# Results for crystals of space group R-3m that contain chlorine: Poisson's ratio and entropy at 298 K

This table gives calculated values of the Poisson's ratio and entropy at 298 K for 7 crystals of space group R-3m that contain chlorine. The calculations used PET-OMAD-S and were carried out in UPET.

| crystal | Poisson's ratio | entropy at 298 K (J/(K·mol of atoms)) |
|---|---|---|
| Sr2NCl | 0.248 | 32.9 |
| Ba2CuClO2 | 0.360 | 34.9 |
| Ca2NCl | 0.229 | 25.5 |
| Ba2PCl | 0.272 | 43.7 |
| Ba2SbCl | 0.264 | 50.1 |
| Ba2AsCl | 0.253 | 47.0 |
| Ca2PCl | 0.246 | 32.6 |

- The Poisson's ratio ranges from 0.229 for Ca2NCl to 0.360 for Ba2CuClO2.
- The entropy at 298 K and the Poisson's ratio vary largely in the same direction: a higher entropy at 298 K usually coincides with a higher Poisson's ratio.
- Ba2SbCl and Ba2CuClO2 do not follow the tendency. The entropy at 298 K is 50.1 J/(K·mol of atoms) for Ba2SbCl and 34.9 J/(K·mol of atoms) for Ba2CuClO2, so higher for Ba2SbCl, while the Poisson's ratio of Ba2SbCl (0.264) is lower than that of Ba2CuClO2 (0.360).